**Results for crystals that contain magnesium: maximum zone-centre phonon frequency without LO shift, volume per atom and formation energy**

The table below lists the maximum zone-centre phonon frequency without LO shift, volume per atom and formation energy of 7 crystals that contain magnesium, all calculated with PBE+D3 in VASP 6.6.1.

| crystal | max. phonon at Γ, no LO shift (cm⁻¹) | volume per atom (Å³) | formation energy (eV/atom) |
|---|---|---|---|
| Mg3ZnO4 (Cmmm) | 565.0 | 9.486 | −2.46 |
| Mg3ZnS4 (Cmmm) | 353.8 | 17.186 | −1.30 |
| Mg3P2 (P-3m1) | 345.9 | 18.984 | −0.71 |
| Mg3ZnSe4 (Cmmm) | 324.9 | 19.969 | −1.08 |
| Mg3As2 (P-3m1) | 288.7 | 20.858 | −0.65 |
| Mg3Sb2 (P-3m1) | 252.0 | 25.800 | −0.39 |
| Mg3Bi2 (P-3m1) | 238.1 | 27.570 | −0.25 |

Sorted by volume per atom, the crystals appear in exactly the reverse of the order they take when sorted by maximum zone-centre phonon frequency without LO shift. There is no exception here.